## Calculated minimum direct gap and lattice parameter a for a set of crystals of space group R-3 that contain oxygen

We report minimum direct gap and lattice parameter a of 8 crystals of space group R-3 that contain oxygen, all computed with PBE using ABINIT.

| crystal | minimum direct gap (eV) | a (Å) |
|---|---|---|
| LiBiO3 | 1.3 | 5.5451 |
| La2MoO6 | 2.5 | 6.4287 |
| Li6MoO6 | 2.6 | 5.7253 |
| LiSbO3 | 3.0 | 5.2759 |
| Li6TeO6 | 3.2 | 5.8006 |
| SrSnB2O6 | 4.1 | 4.9855 |
| CaMgC2O6 | 5.5 | 4.8530 |
| Al2O3 | 5.7 | 4.8518 |

Where the lattice parameter a is larger, the minimum direct gap is usually smaller. An exception is Li6TeO6: its lattice parameter a is larger than that of LiBiO3 (5.8006 Å against 5.5451 Å), yet its minimum direct gap is larger (3.2 eV against 1.3 eV). The lattice parameter a is largest for La2MoO6, at 6.4287 Å, and smallest for Al2O3, at 4.8518 Å.